**Data on elastic constant C13 and density for crystals that contain scandium**

This table contains calculated elastic constant C13 and density for 6 crystals that contain scandium. Method: PET-MAD-S 1.6. Program: UPET 0.3.1.

```
crystal     structure  C13 (GPa)  density (g/cm³)
ScVC2            R-3m        114             4.75
Y2Sc2Al3N7       R-3m         74             4.86
ScGaAu         P6_3mc         64             9.34
Sc2GeS           R-3m         63             4.15
ScZn2Se3F       P-6m2         49             5.81
ScZrH4           R-3m         34             4.22
```

Between elastic constant C13 and density there is no evident correlation here. ScGaAu and Sc2GeS have nearly the same elastic constant C13 (64 GPa and 63 GPa), but their density differs clearly: 9.34 g/cm³ and 4.15 g/cm³.